## Table of lattice parameter a, Poisson's ratio and elastic constant C33 for crystals of space group I4/m

The values below were calculated, not measured. They cover lattice parameter a, Poisson's ratio and elastic constant C33 for 6 crystals of space group I4/m and were obtained with PET-MAD-S 1.6 in UPET. Mean atomic masses were taken from the formulas and were not a result of the calculations.

| crystal | mean atomic mass (u) | a (Å) | Poisson's ratio | C33 (GPa) |
|---|---|---|---|---|
| Sc4AlN5 | 28 | 6.9501 | 0.1854 | 400 |
| V4N5 | 30 | 6.3966 | 0.2516 | 644 |
| YSc4N5 | 34 | 7.2295 | 0.1699 | 375 |
| Sc4InN5 | 36 | 7.1550 | 0.1994 | 353 |
| Sc5GeTe4 | 81 | 9.2358 | 0.2678 | 155 |
| Ba2CaWSe6 | 97 | 7.2668 | 0.3844 | 91 |

- On the whole, a higher mean atomic mass went with a lower elastic constant C33 in this table.
- V4N5 and Sc4AlN5 did not fit the tendency. V4N5 had the higher mean atomic mass, 30 u against 28 u, and still the higher elastic constant C33, 644 GPa against 400 GPa.
- At the top of the range in elastic constant C33 stood V4N5 with 644 GPa, and at the bottom Ba2CaWSe6 with 91 GPa.